The following table covers 9 crystals that contain scandium and gives their bulk modulus, maximum zone-centre phonon frequency without LO shift and elastic constant C33 as calculated with PET-OMat-S+D3(BJ) in UPET 0.3.1.

\begin{tabular}{lrrrr}
\hline
crystal & structure & bulk modulus (GPa) & max. phonon at Γ, no LO shift (cm⁻¹) & C33 (GPa) \\
\hline
Sc2AlGaN4 & P4/mmm & 209.4 & 736 & 363.6 \\
LuScCl6 & R3 & 14.9 & 308 & 20.5 \\
ScInN2 & P-4m2 & 131.9 & 583 & 167.3 \\
YScN2 & I4\_1/amd & 175.7 & 487 & 370.8 \\
YSc3InN5 & I4mm & 183.7 & 632 & 344.0 \\
Sc2AlIn2N5 & R3m & 195.7 & 661 & 400.3 \\
LaScO3 & P-6m2 & 110.8 & 655 & 326.2 \\
Sc5InN6 & P4/mmm & 197.3 & 638 & 359.6 \\
Y2ScGaN4 & R3m & 177.4 & 612 & 338.7 \\
\hline
\end{tabular}

In general, where the elastic constant C33 is higher, the bulk modulus is higher too. The trend fails for YScN2 against YSc3InN5: YScN2 leads in elastic constant C33 (370.8 GPa against 344.0 GPa), but its bulk modulus is lower (175.7 GPa against 183.7 GPa). Sc2AlIn2N5 has the highest elastic constant C33 in the table, at 400.3 GPa, and LuScCl6 the lowest, at 20.5 GPa.